## Table of calculated minimum direct gaps: crystals of space group P4/mmm that contain oxygen

The table lists the minimum direct gaps of 10 crystals of space group P4/mmm that contain oxygen, calculated with LDA in SIESTA. All calculations use structures relaxed beforehand with PBEsol. We take the mean atomic mass from the formula, not from the calculations.

\begin{tabular}{lrr}
\hline
crystal & minimum direct gap (eV) & mean atomic mass (u) \\
\hline
HfSnPb2O6 & 2.38 & 80.8 \\
BaHfAl2O6 & 2.44 & 46.6 \\
Sr2TiSnO6 & 2.99 & 43.8 \\
Ba2LiAlO4 & 1.93 & 46.6 \\
SrHf2SnO6 & 2.82 & 65.9 \\
Sr2YNbO6 & 0.20 & 45.3 \\
TiSnPb2O6 & 1.79 & 67.7 \\
Ba2LiGaO4 & 1.74 & 51.9 \\
ZrSnPb2O6 & 2.32 & 72.0 \\
Sr2ScNbO6 & 0.83 & 40.9 \\
\hline
\end{tabular}

The largest minimum direct gap belongs to Sr2TiSnO6 (2.99 eV), the smallest to Sr2YNbO6 (0.20 eV). Across these crystals, knowing the minimum direct gap tells little about the mean atomic mass. For the 5 crystals that contain tin, the mean minimum direct gap comes to 2.46 eV. The remaining crystals average 1.43 eV.